## Crystals of space group P6_3mc compared by band gaps

The table lists band gaps for 6 crystals of space group P6_3mc, calculated at the rSCAN level with GPAW. Before these calculations, each structure was relaxed with PBE+D3(BJ). The mean atomic mass requires no calculation beyond the formula.

| crystal | mean atomic mass (u) | band gap (eV) |
|---|---|---|
| TiSeS | 53 | 0.000 |
| ReSeS | 99 | 0.000 |
| MoTeSe | 101 | 0.647 |
| HfSeS | 97 | 0.881 |
| SnSeS | 77 | 0.902 |
| WSeS | 98 | 0.905 |

Despite similar band gaps, 0.902 eV and 0.905 eV, the mean atomic mass of SnSeS (77 u) differs clearly from that of WSeS (98 u). Across the table, the band gap gives little indication of the mean atomic mass.